This table gives minimum direct gap, ionisation energy and electron affinity for 18 films that contain aluminium. Calculations done in VASP at the HSE03 level. Crystal structures: relaxed with PBE first. The values here were calculated on those.

| crystal | crystal structure | film | minimum direct gap (eV) | ionisation energy (eV) | electron affinity (eV) |
|---|---|---|---|---|---|
| GaAlN2(10-10) | R-3m | 5.1 Å | 0.251 | 4.2 | 3.903 |
| AlInSbAs(11-20) | R3m | 6.6 Å | 0.911 | 5.2 | 4.526 |
| AlIn2Sb2As(11-20) | P3m1 | 9.0 Å | 1.285 | 5.1 | 3.857 |
| AlBSbAs(11-20) | R3m | 7.8 Å | 1.361 | 5.3 | 4.221 |
| Al2In2P3N(11-20) | – | 8 Å, N at the surface | 1.546 | 5.5 | 4.084 |
| Al2AsP(11-20) | R3m | 9.9 Å | 1.669 | 5.8 | 4.466 |
| Al2In3As4P(010) | Cm | 8.4 Å | 1.784 | 5.5 | 3.727 |
| Al2In2SbP3(11-20) | – | 8 Å, Sb at the surface | 1.899 | 5.5 | 3.655 |
| Al5As3P2(11-20) | R3m | 8.0 Å | 1.993 | 5.9 | 4.117 |
| Al5As2P3(11-20) | R3m | 7.9 Å | 2.018 | 5.9 | 4.142 |
| Al2In2AsP3(11-20) | – | 8 Å, As at the surface | 2.235 | 5.7 | 3.774 |
| AlGa2SbP2(11-20) | P3m1 | 4.1 Å | 2.268 | 5.8 | 3.482 |
| AlInP2(11-20) | – | 8 Å, P at the surface | 2.317 | 5.9 | 3.857 |
| Al5As4P(11-20) | R3m | 4.0 Å | 2.662 | 6.1 | 3.567 |
| AlBN2(11-20) | R3m | 7.2 Å | 2.875 | 5.5 | 2.744 |
| AlAs(10-10) | wurtzite | 3.5 Å | 2.997 | 6.0 | 3.007 |
| AlN(11-20) | wurtzite | 7.8 Å | 3.671 | 6.3 | 2.658 |
| AlAgSeS(010) | Cc | 4.2 Å | 3.748 | 6.8 | 3.271 |

Most crystals here follow one pattern. The higher the ionisation energy, the larger the minimum direct gap. A few break it. Not all pairs follow. For Al5As3P2(11-20), ionisation energy is 5.9 eV and minimum direct gap is 1.993 eV. For AlBN2(11-20), ionisation energy is 5.5 eV and minimum direct gap is 2.875 eV. So the higher ionisation energy comes with the smaller minimum direct gap here. The ionisation energy of AlAgSeS(010) is the highest here, 6.8 eV. That of GaAlN2(10-10) is the lowest, 4.2 eV.